Table of formation energy, density and lattice parameter a for crystals of space group R3m that contain sulfur

Calculations with PBE+D3 in CP2K were carried out for 10 crystals of space group R3m that contain sulfur, and the resulting formation energy, density and lattice parameter a are collected in the table.

```
crystal	formation energy (eV/atom)	density (g/cm³)	a (Å)
HgPbS2	-0.31	8.2	4.0031
AuSbSeS	-0.05	6.3	4.1211
Sb2Te2S	-0.15	5.9	4.2220
Cd5Hg3SeS7	-0.55	5.9	4.1896
Cd5Hg2TeS6	-0.51	5.6	4.2368
BiSbS3	-0.36	5.6	3.9946
Zn5Hg2TeS6	-0.62	5.5	3.9735
CuInS2	-0.52	5.1	3.8586
In2SeS	-0.59	5.0	3.9904
Zn4CdTeS4	-0.74	4.7	3.9437
```

On the whole, density increases along with lattice parameter a: where the lattice parameter a is larger, the density is usually higher too. Exceptions exist, such as Cd5Hg2TeS6 compared with HgPbS2. The lattice parameter a of Cd5Hg2TeS6 (4.2368 Å) is larger than that of HgPbS2 (4.0031 Å), but its density (5.6 g/cm³) is lower than 8.2 g/cm³.